### Point defects in crystals that contain tin: maximum gap near the Fermi level and maximum atomic spin moment

The table below lists the maximum gap near the Fermi level and maximum atomic spin moment of 6 point defects in crystals that contain tin, all calculated at the r2SCAN+rVV10 level with VASP. The geometries used here are those obtained from an earlier relaxation with PBE+D3(BJ).

| crystal | crystal structure | defect | max. gap near the Fermi level (eV) | max. spin moment of an atom (μB) |
|---|---|---|---|---|
| PtSnS4 | P2/m | Nb-doped, cell of 24 atoms | 0.3 | 0.7 |
| ZrSn2Se2S4 | P3m1 | Sn interstitial, cell of 37 atoms | 0.4 | 0.0 |
| GeSnS4 | P3m1 | In-doped, cell of 24 atoms | 0.4 | 0.1 |
| Sn4SeS7 | Pm | 7.14% P | 0.6 | 0.2 |
| Sn3SeS5 | P3m1 | As-doped, cell of 36 atoms | 0.7 | 0.3 |
| ZrSnO4 | P-3m1 | P-doped, cell of 24 atoms | 1.7 | 0.3 |

Of the crystals in the table, P-doped ZrSnO4 has the largest maximum gap near the Fermi level, at 1.7 eV, and Nb-doped PtSnS4 the smallest, at 0.3 eV. Knowing the maximum gap near the Fermi level of a crystal in this set would tell one little about its maximum atomic spin moment.